## Films with (010) faces: mean nearest-neighbour distance and surface energy

The table below lists mean nearest-neighbour distance and surface energy for 16 films with (010) faces. All values are calculated, using PET-OMat-S in UPET.

```
crystal          crystal structure    film  mean nearest-neighbour distance (Å)  surface energy (J/m²)
GeSnN2(010)                   Ima2   3.9 Å                               1.8858                    0.9
CrAlB3(010)                     Cm   8.8 Å                               1.9022                    2.3
Ta2O5(010)                    Cmmm  19.5 Å                               1.9451                    0.6
Ti2CN(010)                    C2/m   6.0 Å                               2.0012                    3.0
HfO2(010)                   P2_1/c  10.3 Å                               2.0353                    2.4
Zr4CrN5(010)                  Immm   6.8 Å                               2.2054                    1.1
CuSbS2(010)                   Pnma   9.6 Å                               2.3127                    0.3
NiPdGe2(010)                P2_1/m   3.5 Å                               2.3827                    0.9
AlGa2In2P5(010)               Imm2   6.0 Å                               2.4203                    0.7
ZrTiNiSi3(010)                Amm2   7.4 Å                               2.4222                    1.5
Fe5Co(010)                    Cmmm  17.9 Å                               2.4539                    2.5
TaVSe4(010)                   Cmmm   8.9 Å                               2.4663                    0.1
GaIn5As6(010)                   Cm   6.5 Å                               2.6101                    0.5
SiGeSn2(010)                  Fmm2   7.9 Å                               2.6421                    0.3
VPt2(010)                     Immm   7.6 Å                               2.6467                    2.5
CdAg2(010)                    Immm   8.3 Å                               2.9397                    0.8
```

GeSnN2(010) has the smallest mean nearest-neighbour distance here, 1.8858 Å. At the other end is CdAg2(010), with 2.9397 Å. Mean nearest-neighbour distance and surface energy don't seem related here. Neither one tells you much about the other.